Using SIESTA, the ionisation energy, electron affinity and band gap of 6 sheets that contain sulfur were calculated with LDA. The results are tabulated below. Structural relaxation had been carried out separately, with PBE+D3(BJ), prior to these calculations.

| crystal | form | ionisation energy (eV) | electron affinity (eV) | band gap (eV) |
|---|---|---|---|---|
| Re3S4Cl | single layer | 6.95 | 5.49 | 1.45 |
| W5Se4S6 | single layer | 5.85 | 4.00 | 1.85 |
| MgAu2SiS4 | 2 layers | 5.61 | 3.82 | 1.80 |
| Ga3Se2S | 2 layers | 5.67 | 4.13 | 1.54 |
| ZrHfSeS5 | single layer | 5.83 | 5.07 | 0.76 |
| InS | 2 layers | 6.25 | 4.97 | 1.28 |

The largest electron affinity in the table is found for Re3S4Cl (5.49 eV), the smallest for MgAu2SiS4 (3.82 eV). Where the electron affinity is larger, the band gap is usually smaller. One exception is given by Re3S4Cl and ZrHfSeS5, with values of electron affinity of 5.49 eV and 5.07 eV and values of band gap of 1.45 eV and 0.76 eV. Here the crystal with the larger electron affinity, Re3S4Cl, has the larger band gap.